Elastic constant C11, minimum optical phonon frequency, elastic constant C12 and elastic constant C33 of crystals of space group P6_3/mmc, calculated values

The table below lists the elastic constant C11, minimum optical phonon frequency, elastic constant C12 and elastic constant C33 of 11 crystals of space group P6_3/mmc. I calculated all values with MACE-MPA-0 in MACE.

| crystal | C11 (GPa) | min. optical phonon at Γ (cm⁻¹) | C12 (GPa) | C33 (GPa) |
|---|---|---|---|---|
| GaCuO2 | 191 | 46.87 | 69 | 394.7 |
| TaB2 | 607 | 80.18 | 149 | 753.2 |
| GaInS3 | 112 | -105.97 | 78 | 146.7 |
| InCuO2 | 146 | 32.97 | 64 | 278.1 |
| Ti2In | 204 | 50.38 | 106 | 232.4 |
| VHI | 49 | -195.58 | 41 | 60.5 |
| RbGaTe2 | 42 | 25.15 | 22 | 58.6 |
| AlCuO2 | 278 | 74.26 | 87 | 484.6 |
| GaAu2 | 105 | 21.00 | 118 | 121.6 |
| Al | 120 | 80.40 | 66 | 117.6 |
| Nb2RuC | 341 | 43.18 | 157 | 318.8 |

Crystals with a higher minimum optical phonon frequency mostly have a higher elastic constant C11 as well. One counterexample is Al compared with Nb2RuC. Its minimum optical phonon frequency is higher (80.40 cm⁻¹ versus 43.18 cm⁻¹), while its elastic constant C11 is lower (120 GPa versus 341 GPa). Although TaB2 and Al have nearly equal minimum optical phonon frequencies, 80.18 cm⁻¹ and 80.40 cm⁻¹, their elastic constants C11 of 607 GPa and 120 GPa are clearly different. I find a steady fall in the minimum optical phonon frequency as one element is replaced by the next heavier one in its group: AlCuO2 74.26 cm⁻¹, GaCuO2 46.87 cm⁻¹, InCuO2 32.97 cm⁻¹. In this table Al has the highest minimum optical phonon frequency, 80.40 cm⁻¹, and VHI the lowest, -195.58 cm⁻¹.

The phonon frequencies in the table include a negative value. By convention this denotes an imaginary frequency, and an imaginary frequency shows that the structure is not stable as given.